### A table of surface energy and mean nearest-neighbour distance for films with (010) faces that contain silicon

The table below lists the surface energy and mean nearest-neighbour distance of 11 films with (010) faces that contain silicon, all calculated with SevenNet-0 in SevenNet 0.13.0.

| crystal | crystal structure | film | surface energy (J/m²) | mean nearest-neighbour distance (Å) |
|---|---|---|---|---|
| HfTiSi2(010) | P2_1/m | 5.6 Å | 1.858 | 2.525 |
| WMoSi4(010) | Cmmm | 7.9 Å | 1.229 | 2.559 |
| NiPdSi2(010) | P2_1/m | 10.2 Å | 1.102 | 2.314 |
| SiGeO4(010) | Cmmm | 6.1 Å | 0.725 | 1.790 |
| SiO2(010) | Cc | 8.8 Å | 1.671 | 1.583 |
| NiPt3Si4(010) | P2_1/m | 5.3 Å | 0.943 | 2.343 |
| TiSiGe(010) | C2/c | 8.3 Å | 1.072 | 2.597 |
| CoCuSi2(010) | Pmc2_1 | 17.3 Å | 1.367 | 2.320 |
| Ni2SiGe(010) | P2_1/m | 6.8 Å | 1.294 | 2.297 |
| Ni2Si(010) | Pnma | 3.7 Å | 1.609 | 2.300 |
| ZrWSi2(010) | Pmc2_1 | 10.0 Å | 2.140 | 2.546 |

As far as this table shows, the surface energy cannot be told from the mean nearest-neighbour distance. For WMoSi4(010), the mean nearest-neighbour distance is 2.559 Å and the surface energy is 1.229 J/m². For ZrWSi2(010), the mean nearest-neighbour distance is nearly the same at 2.546 Å, while the surface energy is clearly different at 2.140 J/m². Among these crystals, the largest mean nearest-neighbour distance belongs to TiSiGe(010) (2.597 Å) and the smallest mean nearest-neighbour distance to SiO2(010) (1.583 Å).